## Results for crystals of space group P4/mmm: densities

The densities shown here for 16 crystals of space group P4/mmm come from r2SCAN+SOC calculations run in the unnamed plane-wave code. The mean atomic mass column comes straight from the chemical formula, not from the calculations.

| crystal | mean atomic mass (u) | density (g/cm³) |
|---|---|---|
| TiSF2 | 29 | 2.8 |
| GaAlN2 | 31 | 5.9 |
| NbMoSi4 | 50 | 6.0 |
| CaPbF4 | 54 | 5.8 |
| BaNaTa2O6 | 62 | 7.9 |
| PdMoSi2 | 65 | 7.7 |
| Y3Zn2Cu | 77 | 5.8 |
| BaHf2PbO6 | 80 | 9.2 |
| Y3Zn2Pd | 84 | 6.3 |
| Y3Zn2Ag | 84 | 6.1 |
| Nb3In | 98 | 8.7 |
| Y3Zn2Au | 99 | 7.3 |
| TaMo7 | 107 | 11.1 |
| LiBi | 108 | 7.4 |
| CuPt3 | 162 | 18.7 |
| AgPt5 | 181 | 19.2 |

The mean atomic mass and the density mostly move together, so a higher mean atomic mass usually means a higher density. Compare Y3Zn2Ag with BaNaTa2O6. Although the mean atomic mass of Y3Zn2Ag is higher (84 u against 62 u), its density is lower, at 6.1 g/cm³ against 7.9 g/cm³. Y3Zn2Ag has the heavier atoms but is still the less dense of the two. Its atoms take up more room, at 22.994 Å³ each compared with 13.023 Å³ for BaNaTa2O6. Because density is mean atomic mass divided by volume per atom, that is enough to put Y3Zn2Ag behind.